Calculated band gap, bulk modulus and mean nearest-neighbour distance of crystals of space group Amm2

This section collects band gap, bulk modulus and mean nearest-neighbour distance for 10 crystals of space group Amm2. The values are results of PBEsol calculations carried out with Quantum ESPRESSO 7.5.

```
crystal     band gap (eV)  bulk modulus (GPa)  mean nearest-neighbour distance (Å)
Mg5Al3                0.0                  51                               2.9814
MgZn2CdO4             0.7                 114                               1.9857
AlGaB2N4              3.0                 266                               1.6925
HfSi3C4               0.9                 191                               1.9196
GaIn3P4               0.5                  70                               2.4512
ZnBe3O4               3.6                 178                               1.6593
CaCdS2O8              3.5                  74                               1.6239
Al4P3N                0.0                  98                               2.1435
MgZnCd2Se4            1.0                  54                               2.5207
Mg3Al5                0.0                  59                               2.8845
```

- The highest bulk modulus in the table belongs to AlGaB2N4, at 266 GPa, and the lowest to Mg5Al3, at 51 GPa.
- There is a general tendency for the bulk modulus to be lower in crystals whose mean nearest-neighbour distance is larger.
- An exception is found in HfSi3C4 and CaCdS2O8. The mean nearest-neighbour distance is 1.9196 Å for HfSi3C4 and 1.6239 Å for CaCdS2O8, so HfSi3C4 has the larger mean nearest-neighbour distance, while its bulk modulus, 191 GPa, is higher than that of CaCdS2O8, 74 GPa.